Comparing crystals of space group Pm by minimum direct gap and effective hole mass

Here the calculated minimum direct gap and effective hole mass are shown for 8 crystals of space group Pm. The values come from GLLB-SC calculations carried out in GPAW. The crystal structures used here were relaxed beforehand with PBEsol. The mean atomic mass follows from the formula of each crystal, so it is known before any calculation is run.

| crystal | minimum direct gap (eV) | mean atomic mass (u) | hole mass (mₑ) |
|---|---|---|---|
| YAl2Ga4InN8 | 2.702 | 41 | 0.89 |
| Ge4Te3S | 0.487 | 88 | 0.07 |
| Zn4SeS3 | 3.209 | 55 | 0.44 |
| Si8GeSnC10 | 2.118 | 27 | 0.66 |
| Cd3HgSeS3 | 1.310 | 89 | 0.29 |
| TaNbSb2O10 | 4.043 | 48 | 2.69 |
| Al3Ga2InP6 | 2.609 | 43 | 0.34 |
| Hf2GeN4 | 2.789 | 69 | 2.33 |

Across most of the table, the crystals with a larger effective hole mass are also the ones with a larger minimum direct gap. One exception is YAl2Ga4InN8 compared with Zn4SeS3: its effective hole mass is larger, 0.89 mₑ against 0.44 mₑ, but its minimum direct gap of 2.702 eV is smaller than the 3.209 eV of Zn4SeS3. The two ends of the effective hole mass column are TaNbSb2O10, whose value of 2.69 mₑ is the largest, and Ge4Te3S, whose value of 0.07 mₑ is the smallest.